This table collects calculated density, band gap and mean nearest-neighbour distance for 9 crystals of space group R3. The method throughout is LDA, and the program is SIESTA 5.4.2. The mean atomic mass listed here follows from the formula alone and is not an output of the calculations. With LDA, calculated band gaps tend to come out smaller than measured band gaps.

| crystal | density (g/cm³) | mean atomic mass (u) | band gap (eV) | mean nearest-neighbour distance (Å) |
|---|---|---|---|---|
| TiAl9Ni2Pt3 | 7.169 | 66 | 0.0 | 2.47 |
| Co6NiPdSi8 | 7.147 | 46 | 0.0 | 2.30 |
| Co3NiSi4 | 6.908 | 43 | 0.0 | 2.29 |
| YIn3O6 | 6.782 | 53 | 2.0 | 2.13 |
| TaVH2S6 | 4.848 | 43 | 0.0 | 1.93 |
| Mg2SiGeO6 | 4.453 | 25 | 4.6 | 1.84 |
| Li7TaSe6 | 4.404 | 50 | 0.7 | 2.48 |
| Li7TaO6 | 4.338 | 23 | 4.4 | 1.89 |
| Li7TaS6 | 3.063 | 30 | 1.1 | 2.36 |

The values Li7TaO6 4.4 eV, Li7TaS6 1.1 eV, Li7TaSe6 0.7 eV show the band gap decreasing steadily as one element is replaced by the next heavier member of its group. Broadly, the density moves against the band gap: a larger band gap mostly goes with a lower density. Compare Mg2SiGeO6 with Li7TaS6: the band gap of Mg2SiGeO6 is larger (4.6 eV against 1.1 eV), while its density is higher (4.453 g/cm³ against 3.063 g/cm³). This runs against the tendency. The 3 crystals that contain oxygen have a mean band gap of 3.7 eV. For the others the mean is 0.3 eV.